### Calculated electron affinity, band gap and ionisation energy for sheets that contain platinum

I calculated the electron affinity, band gap and ionisation energy of 6 sheets that contain platinum with LDA, using PySCF, and the table lists the results. Before these calculations I relaxed the crystal structures with a different method, PBE+D3(BJ).

| crystal | form | electron affinity (eV) | band gap (eV) | ionisation energy (eV) |
|---|---|---|---|---|
| PtS2 | 5 layers | 4.93 | 0.21 | 5.1 |
| PtSe2 | parallel, Se over Pt | 4.69 | 0.64 | 5.3 |
| PtSnS4 | 3 layers | 4.98 | 0.99 | 6.0 |
| Pt3SnS8 | 2 layers | 4.94 | 0.85 | 5.8 |
| PtSnSe4 | 2 layers | 4.88 | 0.57 | 5.5 |
| PdPtS4 | single layer | 5.10 | 1.14 | 6.2 |

On the whole, the electron affinity is larger where the ionisation energy is higher. The electron affinity of PtSe2 is smaller than that of PtS2 (4.69 eV against 4.93 eV), even though PtSe2 has the higher ionisation energy (5.3 eV against 5.1 eV). Of the crystals listed, PdPtS4 has the largest electron affinity, 5.10 eV, and PtSe2 the smallest, 4.69 eV.